## Crystals of the CsCl type that contain cadmium and their elastic constant C44, Poisson's ratio and volume per atom

This section reports the elastic constant C44, Poisson's ratio and volume per atom of 6 crystals of the CsCl type that contain cadmium. The values were computed at the PBEsol level using the unnamed code.

\begin{tabular}{lrrr}
\hline
crystal & C44 (GPa) & Poisson's ratio & volume per atom (Å³) \\
\hline
LaCd & 36.0 & 0.338 & 28.8 \\
SrCd & 23.1 & 0.240 & 31.4 \\
CaCd & 32.8 & 0.258 & 26.8 \\
ScCd & 63.3 & 0.295 & 21.2 \\
CdAg & 58.0 & 0.399 & 18.1 \\
GdCd & 41.5 & 0.325 & 25.6 \\
\hline
\end{tabular}

In general, the elastic constant C44 falls as the volume per atom rises, though not in every case. The tendency does not hold for LaCd and CaCd: LaCd has the larger volume per atom, 28.8 Å³ against 26.8 Å³, but a higher elastic constant C44, 36.0 GPa against 32.8 GPa.